### Calculated formation energy and maximum zone-centre phonon frequency without LO shift for crystals of space group P3m1

We calculated the formation energy and maximum zone-centre phonon frequency without LO shift of 8 crystals of space group P3m1 with PBEsol, using VASP. The results are collected in the table.

| crystal | formation energy (eV/atom) | max. phonon at Γ, no LO shift (cm⁻¹) |
|---|---|---|
| BeSnSeS | -0.514 | 577.9 |
| LaScO3 | -3.443 | 575.7 |
| In2CS | 0.259 | 529.7 |
| RbLiS2 | -0.756 | 472.2 |
| Al6AsP5 | -0.546 | 471.4 |
| AlGaIn2Sb4 | -0.064 | 307.4 |
| BaInAuAs2 | -0.554 | 199.3 |
| CdPbTeSe | -0.318 | 169.9 |

At the top of the range for maximum zone-centre phonon frequency without LO shift was BeSnSeS with 577.9 cm⁻¹. At the bottom was CdPbTeSe with 169.9 cm⁻¹. In this table, the maximum zone-centre phonon frequency without LO shift and the formation energy showed no clear relation to each other. Averaged over the 3 crystals that contain sulfur, the maximum zone-centre phonon frequency without LO shift was 526.6 cm⁻¹. For the remaining crystals the mean was 344.7 cm⁻¹. The maximum zone-centre phonon frequency without LO shift hardly separated BeSnSeS (577.9 cm⁻¹) from LaScO3 (575.7 cm⁻¹). The formation energy did: -0.514 eV/atom for BeSnSeS, -3.443 eV/atom for LaScO3.